For 17 crystals of space group R-3m, the volume per atom and density were calculated with PBE in VASP 6.6.1 and are given below. The mean atomic mass is not a result of the calculations. It follows from the formula.

| crystal | volume per atom (Å³) | density (g/cm³) | mean atomic mass (u) |
|---|---|---|---|
| Al3H2 | 11.26 | 2.4 | 16.6 |
| AlO6 | 12.19 | 2.4 | 17.6 |
| Be3CdS2 | 15.13 | 3.7 | 33.9 |
| Ca2ZrN2 | 27.10 | 2.4 | 39.9 |
| Ti3Al | 16.55 | 4.3 | 42.6 |
| CaNb | 23.78 | 4.6 | 66.5 |
| HfB2 | 11.74 | 9.4 | 66.7 |
| Cd2SeO | 18.35 | 7.2 | 79.9 |
| Ge4Sn | 21.62 | 6.3 | 81.8 |
| InAs2 | 25.93 | 5.7 | 88.2 |
| Ti2Tl | 19.97 | 8.3 | 100.0 |
| SbSe | 26.13 | 6.4 | 100.4 |
| MgW | 17.29 | 10.0 | 104.1 |
| MoTe2 | 31.61 | 6.1 | 117.0 |
| KTmI4 | 41.35 | 4.8 | 119.3 |
| Sn2Sb3Te2 | 31.02 | 6.6 | 122.6 |
| Tl3S2 | 28.87 | 7.8 | 135.5 |

A higher mean atomic mass mostly goes with a larger volume per atom. MgW and Ca2ZrN2 do not follow this: MgW has the higher mean atomic mass (104.1 u against 39.9 u), but its volume per atom is smaller (17.29 Å³ against 27.10 Å³). For CaNb and HfB2 the mean atomic mass nearly matches (66.5 u, 66.7 u), while the volume per atom clearly does not (23.78 Å³, 11.74 Å³).